### Table of transverse speed of sound, elastic constant C44 and maximum zone-centre phonon frequency without LO shift for crystals of space group R3m that contain phosphorus

This report covers 19 crystals of space group R3m that contain phosphorus. Their transverse speed of sound, elastic constant C44 and maximum zone-centre phonon frequency without LO shift were obtained from PET-OMat-S calculations carried out with UPET 0.3.1.

```
crystal     transverse speed of sound (km/s)  C44 (GPa)  max. phonon at Γ, no LO shift (cm⁻¹)
SrPH                                    2.57      28.52                                  2126
AlB3As2P2                               4.10      55.76                                   754
Ga3B2P5                                 4.11      56.61                                   747
InBSbP                                  2.85      34.12                                   663
AlGa4P3N2                               3.58      49.48                                   597
Al5As2P3                                3.90      38.32                                   456
Al3GaInP5                               3.70      38.79                                   454
Al7As3P4                                3.86      38.03                                   452
Al2Ga2InP5                              3.53      38.87                                   444
Al2Ga3As4P                              3.08      35.95                                   422
AlInP2                                  3.18      32.22                                   409
Al3In2Sb4P                              2.25      20.70                                   404
Li2Zn2AsP                               3.47      48.07                                   378
Ga3In4P7                                2.87      31.93                                   355
Ga5SbAs3P                               2.73      33.25                                   337
AlGa4Sb3P2                              2.61      28.53                                   337
BaHfPCl                                 1.76      19.44                                   328
In4CdP4S                                2.47      24.37                                   318
In4CdP4Se                               2.40      23.45                                   312
```

- If you compare two crystals from the table, the one with the higher elastic constant C44 usually also has the higher transverse speed of sound.
- The tendency does not hold for Li2Zn2AsP and Al7As3P4. The elastic constant C44 of Li2Zn2AsP is higher, 48.07 GPa compared with 38.03 GPa, but its transverse speed of sound, 3.47 km/s, is lower than that of Al7As3P4, 3.86 km/s.
- Ga3B2P5 has the highest transverse speed of sound in the table, at 4.11 km/s, and BaHfPCl has the lowest transverse speed of sound, at 1.76 km/s.